Calculated electronic permittivity, effective hole mass and volume per atom of crystals of space group I-4

Calculated with r2SCAN in the unnamed code, the electronic permittivity, effective hole mass and volume per atom of 11 crystals of space group I-4 are set out below. The mean atomic mass is not a calculated result but follows from the formula.

```
crystal,electronic relative permittivity,hole mass (mₑ),volume per atom (Å³),mean atomic mass (u)
Mg2SiSnN4,4.81,1.1,12.178,31.4
ScAlCuAgS4,6.36,1.5,20.947,46.4
Na2AlGaS4,4.02,0.8,22.614,33.9
LiCdAgSiS4,5.08,1.1,21.341,47.9
Mg2GeSnP4,8.27,0.3,23.523,45.5
MgCdSn2P4,9.22,0.3,25.256,62.3
Be2SiSnP4,9.33,0.3,18.238,36.1
MgCdSi2P4,8.65,0.4,21.043,39.6
AlGaCdSe4,6.08,1.0,26.052,75.0
MgGa2Te4,7.57,0.3,32.670,96.3
MgCdGe2P4,9.50,0.3,22.239,50.7
```

The highest electronic permittivity in the table belongs to MgCdGe2P4, at 9.50, and the lowest to Na2AlGaS4, at 4.02. Where the electronic permittivity is higher, the effective hole mass is generally smaller.

Compare ScAlCuAgS4 with Na2AlGaS4: the electronic permittivity is 6.36 for ScAlCuAgS4 and 4.02 for Na2AlGaS4, so higher for ScAlCuAgS4, whereas the effective hole mass of ScAlCuAgS4, 1.5 mₑ, is larger than that of Na2AlGaS4, 0.8 mₑ. Down the group the electronic permittivity changes direction along the way (MgCdSi2P4 8.65, MgCdGe2P4 9.50, MgCdSn2P4 9.22). Taking the 5 crystals that contain phosphorus separately gives a mean electronic permittivity of 8.99, while the remaining crystals average 5.65.